Band gaps of crystals of four elements, a worked exercise

The band gaps of 7 crystals of four elements appear in the table that follows. They come from calculations with PBEsol, carried out in ABINIT. All geometries were taken from earlier relaxations with r2SCAN. The mean atomic mass listed here is fixed by the formula and is not part of the computed data.

| crystal | structure | band gap (eV) | mean atomic mass (u) |
|---|---|---|---|
| K2NaAlF6 | Fm-3m | 7.15 | 24 |
| Cs2NaAlF6 | Fm-3m | 6.94 | 43 |
| Y3AlInN5 | Cm | 1.85 | 48 |
| AlIn2AsP2 | P3m1 | 0.55 | 66 |
| Al2Ga3InAs6 | P3m1 | 0.19 | 69 |
| Al2Ga3InSb6 | P3m1 | 0.00 | 92 |
| W2Mo2Si7Ge | P4mm | 0.00 | 69 |

Averaged over the 4 crystals that contain indium, the band gap comes to 0.65 eV, compared with 4.70 eV for the rest. As a general tendency, where the mean atomic mass is higher, the band gap is smaller.